Listed are 12 crystals that contain molybdenum with their Fermi velocity and volume per atom, as calculated in VASP 6.6.1 with SCAN. Mean atomic masses were taken from the formulas and were not a result of the calculations.

```
crystal	structure	mean atomic mass (u)	mean Fermi velocity (×10⁵ m/s)	volume per atom (Å³)
VMoC2	R-3m	42.73	5.3	9.595
MoSi2	fluorite	50.71	4.5	16.332
VMoN2	Pmm2	43.73	3.9	9.288
TiMoSi2	Pmmm	50.00	5.6	14.215
NbWMo	P3m1	124.23	7.9	16.260
NbMoC2	Pmm2	53.22	3.7	10.995
MoB2	P6/mmm	39.19	6.8	8.709
TiMoSi2	P-6m2	50.00	4.3	14.752
WMo	Cmme	139.90	7.8	15.521
MoN	NiAs type	54.98	3.5	10.031
NiRu2Mo	P-6m2	89.20	3.3	13.183
WMo2	CdI2 type	125.25	8.2	15.540
```

On the whole, a larger volume per atom went with a higher mean atomic mass in this table. TiMoSi2 (P-6m2) and MoN did not fit the tendency. TiMoSi2 (P-6m2) had the larger volume per atom, 14.752 Å³ against 10.031 Å³, and still the lower mean atomic mass, 50.00 u against 54.98 u. MoSi2 and WMo were a further exception: MoSi2 had the larger volume per atom (16.332 Å³ against 15.521 Å³), yet its mean atomic mass was lower than that of WMo (50.71 u against 139.90 u).